Crystals that contain aluminium: volume per atom and bulk modulus

This table holds calculated values of volume per atom and bulk modulus for 11 crystals that contain aluminium. The calculations used r2SCAN and were run in the unnamed plane-wave code.

```
crystal              volume per atom (Å³)  bulk modulus (GPa)
LaAl (CsCl type)                     27.7                51.4
Al2In2SbAs3 (Pm)                     27.1                61.1
AlInAs2 (I-42d)                      25.4                66.6
ErAl2 (cubic Laves)                  19.6                83.1
AlB2SbAs2 (P3m1)                     18.3                96.1
NbAl5 (P6_322)                       16.0               116.2
Al6Ru (R-3)                          14.8               129.2
V2ZnAl5 (Cmmm)                       14.4               131.7
Sc4AlRu3 (Im-3m)                     17.0               134.0
Al3GaPt2 (Pn-3m)                     17.2               142.1
AlCuRu2 (Pmm2)                       13.3               224.7
```

Crystals with a higher bulk modulus mostly have a smaller volume per atom. Compare Al3GaPt2 and Al6Ru: the bulk modulus is 142.1 GPa for Al3GaPt2 and 129.2 GPa for Al6Ru, while the volume per atom is 17.2 Å³ and 14.8 Å³. Against the tendency, the volume per atom of Al3GaPt2 is larger. The 3 crystals that contain ruthenium have a mean bulk modulus of 162.6 GPa, the others one of 93.5 GPa.